# Results table: band gap and maximum atomic spin moment of crystals that contain hafnium

For 7 crystals that contain hafnium, the band gap and maximum atomic spin moment were calculated in VASP 6.6.1 at the PBEsol+U level and are listed below. Prior to the calculations, each structure was relaxed with PBE. No calculation is behind the mean atomic mass. It is fixed by the formula.

<table>
<tr><th>crystal</th><th>structure</th><th>mean atomic mass (u)</th><th>band gap (eV)</th><th>max. spin moment of an atom (μB)</th></tr>
<tr><td>HfNiO3</td><td>R-3</td><td>57</td><td>3.6</td><td>1.80</td></tr>
<tr><td>HfTiNi2O6</td><td>R3</td><td>44</td><td>3.2</td><td>1.79</td></tr>
<tr><td>ZrHfTiVO8</td><td>Cmm2</td><td>41</td><td>1.6</td><td>1.02</td></tr>
<tr><td>HfV3O8</td><td>P2/m</td><td>38</td><td>1.1</td><td>1.10</td></tr>
<tr><td>HfVO4</td><td>I4_1md</td><td>49</td><td>0.8</td><td>1.03</td></tr>
<tr><td>HfTiV2O8</td><td>Cmm2</td><td>38</td><td>0.3</td><td>1.10</td></tr>
<tr><td>Hf2TiTaO8</td><td>P-4m2</td><td>59</td><td>0.0</td><td>0.70</td></tr>
</table>

Where band gap is larger, maximum atomic spin moment is usually larger too. Against the tendency, ZrHfTiVO8 shows a larger band gap than HfTiV2O8 (1.6 eV vs. 0.3 eV), while its maximum atomic spin moment is smaller (1.02 μB vs. 1.10 μB). Of all entries, HfNiO3 has the largest band gap at 3.6 eV, while Hf2TiTaO8 has the smallest at 0.0 eV.